The table below lists the maximum shift of a host atom and outward shift of the neighbours of 10 point defects in crystals that contain iron, calculated with PET-OMat-S in UPET 0.3.1.

| crystal | crystal structure | defect | max. shift of a host atom (Å) | mean outward shift of neighbours (Å) |
|---|---|---|---|---|
| Fe2P | P-62m | P vacancy (site 2 of 2), cell of 26 atoms | 0.212 | -0.110 |
| Fe6Co5Ni | Pmmm | Co vacancy (site 1 of 3), cell of 23 atoms | 0.106 | -0.097 |
| Fe3Ni5Pt4 | Cmmm | Pt vacancy, cell of 23 atoms | 0.119 | -0.059 |
| Fe2Ni | I4/mmm | Fe vacancy, −0.5% biaxial strain in the (001) plane, cell of 26 atoms | 0.145 | -0.042 |
| FeSi | P2_13 | Si vacancy, cell of 31 atoms | 0.094 | -0.036 |
| Fe2CoNiB4 | Pm | Fe-on-Ni antisite, cell of 32 atoms | 0.039 | -0.019 |
| FeCo2Ni | I-4m2 | Co vacancy (site 1 of 2), cell of 31 atoms | 0.060 | -0.018 |
| FePd | NiAs type | Fe vacancy, cell of 35 atoms | 0.079 | 0.013 |
| NaFeN | Cmc2_1 | Na vacancy, −1% biaxial strain in the (10-10) plane, cell of 23 atoms | 0.041 | 0.035 |
| ZrFe2 | cubic Laves | Zr-on-Fe antisite, cell of 24 atoms | 0.089 | 0.078 |

The outward shift of the neighbours and the maximum shift of a host atom tend to move in opposite directions: where the outward shift of the neighbours is larger, the maximum shift of a host atom is mostly smaller. The Zr-on-Fe antisite in ZrFe2 and the Fe-on-Ni antisite in Fe2CoNiB4 run against this tendency. The Zr-on-Fe antisite in ZrFe2 has the larger outward shift of the neighbours of the two (0.078 Å and -0.019 Å), while its maximum shift of a host atom is larger (0.089 Å and 0.039 Å).